Each row of the table below is one of 17 films that contain boron. The columns give the mean nearest-neighbour distance and net spin moment per atom, which we calculated with PBEsol in GPAW.

| crystal | crystal structure | film | mean nearest-neighbour distance (Å) | net moment per atom (μB) |
|---|---|---|---|---|
| CeNi2B2C(100) | I4/mmm | 5.4 Å | 1.8301 | 0.11 |
| Mn2GaB(010) | Pmn2_1 | 19.4 Å | 2.1056 | 0.98 |
| Fe2B(101) | I4/mcm | 4.8 Å | 2.0489 | 1.36 |
| Mn2Al3B10(11-20) | – | 8 Å, Mn at the surface | 1.8942 | 0.28 |
| FeB4(010) | Pnnm | 13.2 Å | 1.7448 | 0.03 |
| Mn3BP2(100) | – | 8 Å, B at the surface | 2.1505 | 0.82 |
| MnB(001) | Pnma | 8.1 Å | 1.9286 | 0.76 |
| FeCoB2(010) | Pmc2_1 | 3.9 Å | 1.8615 | 0.77 |
| FeNiB2(010) | P2_1/m | 9.0 Å | 1.9263 | 0.09 |
| MnAl2B6(10-11) | – | 12 Å, Mn at the surface | 1.8976 | 0.32 |
| Mn2AlB2(100) | Cmmm | 4.3 Å | 1.9991 | 0.79 |
| Cr2AlB2(100) | Cmmm | 7.3 Å | 2.0010 | 0.32 |
| CrB(001) | Cmcm | 8.7 Å | 1.9357 | 0.19 |
| Mn2Fe3Ni5B10(010) | – | 7 Å, Mn at the surface | 1.9224 | 0.38 |
| Mn2B(100) | I4/mcm | 5.0 Å | 2.0882 | 0.83 |
| FeB(001) | Pnma | 7.9 Å | 1.9095 | 0.80 |
| Fe2MoB4(001) | Immm | 12.5 Å | 1.9379 | 0.32 |

When we sorted the crystals by mean nearest-neighbour distance, the net spin moment per atom mostly rose along with it: where the mean nearest-neighbour distance was larger, the net spin moment per atom was usually larger too. The trend breaks for CrB(001) and FeCoB2(010). Although the mean nearest-neighbour distance of CrB(001) is larger (1.9357 Å, compared with 1.8615 Å for FeCoB2(010)), the net spin moment per atom of CrB(001) is smaller (0.19 μB, compared with 0.77 μB). The net spin moment per atom was largest for Fe2B(101) at 1.36 μB and smallest for FeB4(010) at 0.03 μB. Among the crystals, 3 contain nickel. Their mean net spin moment per atom was 0.19 μB, while the others had a mean net spin moment per atom of 0.61 μB.